Band gap, lattice parameter b, lattice parameter a and formation energy of crystals of space group P2_1/m that contain nitrogen

This table holds calculated values for 9 crystals of space group P2_1/m that contain nitrogen. It gives their band gap, lattice parameter b, lattice parameter a and formation energy. optB88-vdW in CP2K was used.

```
crystal    band gap (eV)  b (Å)  a (Å)  formation energy (eV/atom)
BaCSNCl             4.02  4.633   5.90                       −1.34
Si2GeN4             3.51  2.984   7.77                       −0.83
BaCSIN              3.44  4.744   6.22                       −1.14
HfSi2N4             2.34  3.069   7.87                       −1.31
Si2SnN4             2.21  3.086   7.99                       −0.61
ZrSi2N4             1.86  3.072   7.97                       −1.23
HfTiBr2N2           1.22  3.487   8.00                       −1.89
HfTiN2Cl2           1.19  3.393   8.02                       −2.02
Si2PbN4             0.90  3.124   8.13                       −0.33
```

The band gap and the lattice parameter a tend to move in opposite directions. A larger band gap mostly goes with a smaller lattice parameter a. Si2GeN4 is an exception. Its band gap is larger than that of BaCSIN (3.51 eV against 3.44 eV). But its lattice parameter a is larger: 7.77 Å against 6.22 Å.

The 5 crystals that contain silicon have a mean lattice parameter a of 7.95 Å. The others have a mean of 7.04 Å. The lattice parameter a is largest for Si2PbN4 (8.13 Å) and smallest for BaCSNCl (5.90 Å).